Distance to the site's neighbours and change in volume per atom of point defects in crystals that contain bismuth

For 15 point defects in crystals that contain bismuth, distance to the site's neighbours and change in volume per atom were calculated with MACE-MPA-0 using MACE. The results are tabulated below.

```
crystal	crystal structure	defect	mean distance to neighbours (Å)	change in volume (%)
AlGaBi2	Cm	Sb-doped, cell of 24 atoms	2.7086	-0.8
Cu3Sn2Bi	P-3m1	Pb-doped, cell of 36 atoms	2.8136	0.0
Nb3Bi	Pm-3n	Pb-doped, cell of 32 atoms	3.0141	0.2
BiFeO3	R3c	Li-doped, cell of 40 atoms	2.3622	-2.9
YNiBi	half-Heusler	Pb-doped, cell of 24 atoms	2.8183	0.4
Li2NbBiO6	R3	Sn-doped, cell of 40 atoms	2.1130	-0.9
Bi2TeO2	I4/mmm	5.56% Sb	2.1516	0.0
La5Bi3	P6_3/mcm	16.7% Sn	3.5404	-0.3
LiHf2BiO6	R3	Ni-doped, cell of 40 atoms	2.2690	0.1
Bi7Sb	R3m	3.57% Ge	2.8851	-1.3
RbFe2Bi2	I4/mmm	10% Sb	2.6898	-0.9
Sc2BiClO4	P4/mmm	25% P	2.7453	0.6
AlFeBi2O6	R3	Cd-doped, cell of 30 atoms	2.3936	-2.5
In3BiO6	R3	Sn-doped, cell of 30 atoms	2.1466	-0.1
LaTi2BiO6	R32	Cl-doped, cell of 30 atoms	2.5599	4.2
```

The change in volume per atom and the distance to the site's neighbours show no clear relation in this table. The distance to the site's neighbours ranges from 2.1130 Å for Sn-doped Li2NbBiO6 to 3.5404 Å for La5Bi3 with 16.7% Sn. The mean distance to the site's neighbours is 2.3426 Å for the 8 crystals that contain oxygen and 2.9243 Å for the remainder.